# Results for crystals of three elements: mean nearest-neighbour distances

Using UPET, PET-OMat-S calculations were carried out for 17 crystals of three elements. The table holds their calculated mean nearest-neighbour distances. The mean atomic mass in the table was not a calculated result but followed from the formula.

```
crystal    structure  mean atomic mass (u)  mean nearest-neighbour distance (Å)
ZrV2H4        I4_1/a                    28                                1.837
Cr2MoO9        P-3m1                    29                                1.862
TiNbN2          P2/m                    42                                2.141
Ca2ZnO3         Immm                    32                                2.269
NiIr2Si6       P-3m1                    68                                2.414
Li3SbS3          R-3                    34                                2.486
Al2NiCu        P-6m2                    44                                2.501
Al4Ni3Cu      P4/mmm                    43                                2.508
NbAl2Ni9      P4/mmm                    56                                2.513
Al3CoCu         I4mm                    41                                2.523
SrZn2P2        P-3m1                    56                                2.594
Ta6AlNi         Pm-3                   146                                2.632
EuAl2Ga2      I4/mmm                    69                                2.714
Zr3Ta3In4       Amm2                   128                                2.834
AgAuSn2        P-3m1                   136                                2.834
AlGa2Sb3        C2/m                    89                                2.888
Sn4TeSe3        Cmmm                   105                                3.042
```

Where the mean nearest-neighbour distance was larger, the mean atomic mass was usually higher too. An exception appeared between Al3CoCu and NiIr2Si6. The mean nearest-neighbour distance was 2.523 Å for Al3CoCu and 2.414 Å for NiIr2Si6, but the mean atomic mass was 41 u and 68 u, so the mean atomic mass of Al3CoCu was lower. For SrZn2P2 the mean nearest-neighbour distance was 2.594 Å and the mean atomic mass 56 u. For Ta6AlNi the mean nearest-neighbour distance was close, at 2.632 Å, but the mean atomic mass was 146 u. Across the table, the mean nearest-neighbour distance ranged from 1.837 Å for ZrV2H4 to 3.042 Å for Sn4TeSe3.